Table of band gap, electron affinity and ionisation energy for films with (110) faces

The table lists the band gap, electron affinity and ionisation energy of 12 films with (110) faces, calculated with PBE in CP2K 2026.2. Before these calculations, all structures had been relaxed with PBEsol.

```
crystal           crystal structure    film  band gap (eV)  electron affinity (eV)  ionisation energy (eV)
LiF(110)                  rock salt   9.9 Å          6.330                     1.0                     7.3
SrCaPBr(110)                 P4/mmm   9.2 Å          0.862                     2.5                     3.3
Sc3Al2N5(110)                I4/mmm   8.7 Å          0.923                     2.7                     3.6
HfC(110)                zinc blende   7.1 Å          0.357                     3.0                     3.3
Cs2Pt3Se2S2(110)               Fmm2   5.6 Å          0.263                     3.1                     3.3
KInS2(110)                    I-42d  10.1 Å          2.178                     3.1                     5.3
LuNiSb(110)            half-Heusler   4.4 Å          0.165                     3.2                     3.4
TiO2(110)                  I4_1/amd   6.7 Å          2.238                     4.3                     6.5
Zn2SiO4(110)                  I-42d   5.0 Å          2.806                     4.8                     7.6
TaBO4(110)                 I4_1/amd   4.4 Å          3.015                     5.0                     8.0
TaCrO4(110)                  I4_1md   4.7 Å          1.040                     5.1                     6.1
Zn2GeO4(110)                  I-42d  10.1 Å          1.787                     6.0                     7.8
```

- LiF(110) has the largest band gap, 6.330 eV, while LuNiSb(110) has the smallest, 0.165 eV.
- Where the ionisation energy is higher, the band gap is mostly larger too.
- LuNiSb(110) departs from this pattern relative to SrCaPBr(110). Its ionisation energy is higher, 3.4 eV against 3.3 eV, while its band gap is smaller, 0.165 eV against 0.862 eV.